Reading a table of band gap and formation energy for crystals that contain lead

We calculated the band gap and formation energy of 20 crystals that contain lead with PBEsol, running the calculations in the unnamed plane-wave code. The table gathers the results.

```
crystal,structure,band gap (eV),formation energy (eV/atom)
HgSnPb2Te4,I4/mmm,0.0,-0.246
BeSnPb2Te4,P2/m,0.0,-0.155
HfSnPb2O6,Pmm2,2.3,-2.007
Cu2PbO2,I4_1/amd,0.7,-0.613
FeCo2Pb,Heusler,0.0,0.348
SnPb2SeS2,I4mm,0.0,-0.508
TaPbSe2,P-6m2,0.0,-0.688
Au8Ge3Pb,P-4m2,0.0,0.140
Pb3TeSe2,C2/c,0.3,-0.470
RbKPb2I6,P4/mmm,1.2,-1.067
Zn5PbTe3Se3,P3m1,0.0,-0.430
Pb3Se2S,C2/m,0.2,-0.543
CsPbI3,cubic perovskite,1.2,-1.160
ZrSn2Pb3O9,Pmm2,1.8,-1.805
Ge2SnPb2C,I-4m2,0.0,0.707
Zn4PbTe5,R3m,0.6,-0.315
ZnPdRuPb,P4mm,0.0,0.035
Ca2MgGe2Pb,I-4,0.0,-0.312
NbGaPb2O6,Amm2,2.1,-1.915
Sn3PbSe2S2,P4/mmm,0.0,-0.453
```

As a rough rule, crystals with a higher formation energy tend to have a smaller band gap. The trend breaks for Zn4PbTe5 and TaPbSe2: Zn4PbTe5 has a higher formation energy (-0.315 eV/atom, against -0.688 eV/atom for TaPbSe2), but the band gap of Zn4PbTe5 is larger, at 0.6 eV against 0.0 eV. Keep in mind that such calculations cannot show whether every one of these crystals can be made, and some are known only on paper.